We ran PBEsol calculations in VASP for 17 crystals that contain zinc. The table shows the resulting density of states near the Fermi level and minimum optical phonon frequency.

| crystal | DOS within 0.2 eV of the Fermi level (states/eV per atom) | min. optical phonon at Γ (cm⁻¹) |
|---|---|---|
| ZnAgP (half-Heusler) | 0.09 | 114.9 |
| ZnCd2N2 (I4/mmm) | 0.10 | 63.7 |
| Zn3Au (P-6m2) | 0.22 | 67.5 |
| HfZn3 (Fm-3m) | 0.27 | 130.4 |
| Zn3In (Cu3Au type) | 0.30 | 52.3 |
| TaZn3 (Cu3Au type) | 0.31 | 135.7 |
| ZnAu3 (Cu3Au type) | 0.32 | 69.7 |
| ZnCu2Ge (Heusler) | 0.32 | 105.9 |
| ZnAlAu (half-Heusler) | 0.34 | 161.4 |
| ZnAl (WC type) | 0.34 | 101.7 |
| Zn3Ni2Cu (P4/mmm) | 0.35 | 108.0 |
| Zn2AuGe (F-43m) | 0.46 | 65.5 |
| LuZnSn (half-Heusler) | 0.52 | 132.0 |
| TiZnPd2 (Heusler) | 0.77 | 114.9 |
| Y3Zn2Ag (P4/mmm) | 0.95 | 75.2 |
| Sc3ZnC (Pm-3m) | 1.45 | 111.6 |
| Ti2Zn (P6_3/mmc) | 1.68 | 41.1 |

In density of states near the Fermi level, ZnAgP sits at the bottom with 0.09 states/eV per atom. Ti2Zn sits at the top with 1.68 states/eV per atom. The minimum optical phonon frequency and the density of states near the Fermi level show no clear relation in this table.